This table collects calculated minimum direct gap and formation energy for 13 crystals of space group Cm, obtained with PBEsol as implemented in VASP 6.6.1. From the formula alone follows the mean atomic mass, so this column is not a calculated result.

| crystal | mean atomic mass (u) | minimum direct gap (eV) | formation energy (eV/atom) |
|---|---|---|---|
| LaY2Sc3O9 | 39.7 | 3.418 | -3.544 |
| Ta3NbO10 | 56.8 | 1.880 | -2.864 |
| Al4InBN6 | 26.5 | 2.364 | -1.039 |
| Sc2AlIn2N5 | 41.7 | 1.858 | -0.958 |
| Zn10TeSe8S | 72.3 | 0.902 | -0.640 |
| ZrSn3Se2S6 | 66.5 | 0.313 | -0.633 |
| Al2GaInSe6 | 71.2 | 0.655 | -0.592 |
| MgZnPb3Te5 | 134.9 | 0.521 | -0.388 |
| AlIn2BN4 | 40.4 | 0.730 | -0.345 |
| Al5In3As8 | 67.4 | 0.873 | -0.333 |
| Al12BiSb4AsP6 | 53.4 | 0.479 | -0.272 |
| HgPb5Te5S | 158.9 | 0.869 | -0.233 |
| AlIn2Sb2P | 88.5 | 0.230 | -0.141 |

Across the table, formation energy and minimum direct gap tend to move in opposite directions: where the formation energy is higher, the minimum direct gap is mostly smaller. This does not hold for HgPb5Te5S and ZrSn3Se2S6. The formation energy of HgPb5Te5S is higher (-0.233 eV/atom against -0.633 eV/atom), while its minimum direct gap is larger (0.869 eV against 0.313 eV). A further exception is found for Al5In3As8 and Al2GaInSe6: Al5In3As8 has the higher formation energy (-0.333 eV/atom against -0.592 eV/atom), yet its minimum direct gap is larger, at 0.873 eV compared with 0.655 eV for Al2GaInSe6. Among these crystals, the largest minimum direct gap belongs to LaY2Sc3O9, at 3.418 eV, and the smallest to AlIn2Sb2P, at 0.230 eV.